Worked example with crystals with the spinel structure that contain sulfur and their density and lattice parameter a

For this exercise we took 11 crystals with the spinel structure that contain sulfur and calculated their density and lattice parameter a with PBE, using Quantum ESPRESSO 7.5. The results are in the table. The column with the mean atomic mass was taken from the formulas, not from the calculations.

```
crystal	mean atomic mass (u)	density (g/cm³)	a (Å)
ZnCr2S4	42.52	3.9	10.0327
LiTi2S4	32.99	2.9	10.1602
LiMn2S4	35.01	3.4	9.8483
Al2HgS4	54.68	4.5	10.4011
LiNi2S4	36.08	3.7	9.7124
LiCo2S4	36.15	3.8	9.6159
Mn2NiS4	42.40	4.4	9.6072
MgIn2S4	54.60	3.9	10.8836
CuRh2S4	56.80	5.5	9.8698
NiRh2S4	56.11	5.7	9.7240
Cr2FeS4	41.15	3.9	9.9028
```

In this set of crystals, the lattice parameter a told us little about the mean atomic mass. We saw no clear pattern between them.